This table holds 9 point defects in crystals that contain oxygen. Each row gives the distance to the site's neighbours and change in volume per atom, calculated with CHGNet 0.3.0+D3(BJ) in the chgnet package.

\begin{tabular}{lrrrr}
\hline
crystal & crystal structure & defect & mean distance to neighbours (Å) & change in volume (\%) \\
\hline
Cd2SnO4 & Pbam & Ag-doped, cell of 28 atoms & 2.41 & -0.268 \\
Y3TaO7 & Cmcm & 8.33\% Zr & 2.37 & -1.120 \\
Sr2TaAlO6 & Fm-3m & 8.33\% S & 2.36 & 8.293 \\
Al2O3 & R-3c & 8.33\% P & 2.25 & 9.173 \\
BaZrO3 & cubic perovskite & Hf-doped, cell of 40 atoms & 2.10 & -0.426 \\
Ta2O5 & Pmmn & 12.5\% Hf & 2.07 & 1.305 \\
TiSiO4 & F-43m & 12.5\% Al & 1.73 & 1.455 \\
TaVO5 & Pmm2 & 10\% N & 1.61 & 0.598 \\
SiO2 & P3\_221 & 11.1\% B & 1.47 & -4.260 \\
\hline
\end{tabular}

Compare the distance to the site's neighbours with the change in volume per atom. No clear trend links them in this set. Y3TaO7 with 8.33% Zr and Sr2TaAlO6 with 8.33% S have nearly the same distance to the site's neighbours, 2.37 Å and 2.36 Å. Their change in volume per atom differs clearly: -1.120 % against 8.293 %.